### Calculated minimum optical phonon frequency, minimum direct gap, density and maximum zone-centre phonon frequency without LO shift of crystals of space group R3m

Below are 10 crystals of space group R3m with their minimum optical phonon frequency, minimum direct gap, density and maximum zone-centre phonon frequency without LO shift. All values come from LDA calculations run in CP2K 2026.2.

| crystal | min. optical phonon at Γ (cm⁻¹) | minimum direct gap (eV) | density (g/cm³) | max. phonon at Γ, no LO shift (cm⁻¹) |
|---|---|---|---|---|
| BN | 750.3 | 4.58 | 2.37 | 1394.5 |
| Al4AsP3 | 70.1 | 2.18 | 2.78 | 463.2 |
| Ca2TeSe | 24.7 | 2.55 | 3.20 | 234.4 |
| AlBAs2 | 89.4 | 0.75 | 4.41 | 643.6 |
| AlInAs2 | 54.6 | 0.55 | 4.87 | 354.8 |
| SiGe9 | 48.5 | 0.42 | 5.25 | 399.3 |
| AlIn3Sb3P | 42.2 | 0.27 | 5.33 | 356.0 |
| GaBAs2 | 84.4 | 0.47 | 5.44 | 651.1 |
| Cd5Se4S | 24.7 | 0.39 | 5.62 | 282.3 |
| MoAsBr | 148.8 | 0.74 | 7.21 | 311.1 |

The density is highest for MoAsBr and lowest for BN, with values of 7.21 g/cm³ and 2.37 g/cm³. Sorting by minimum direct gap roughly reverses the order by density: a larger minimum direct gap mostly goes with a lower density.

MoAsBr goes against this tendency. Its minimum direct gap is larger than that of SiGe9 (0.74 eV against 0.42 eV), yet its density is higher (7.21 g/cm³ against 5.25 g/cm³). Similar minimum direct gaps do not imply similar densities: AlBAs2 and MoAsBr have minimum direct gaps of 0.75 eV and 0.74 eV but densities of 4.41 g/cm³ and 7.21 g/cm³.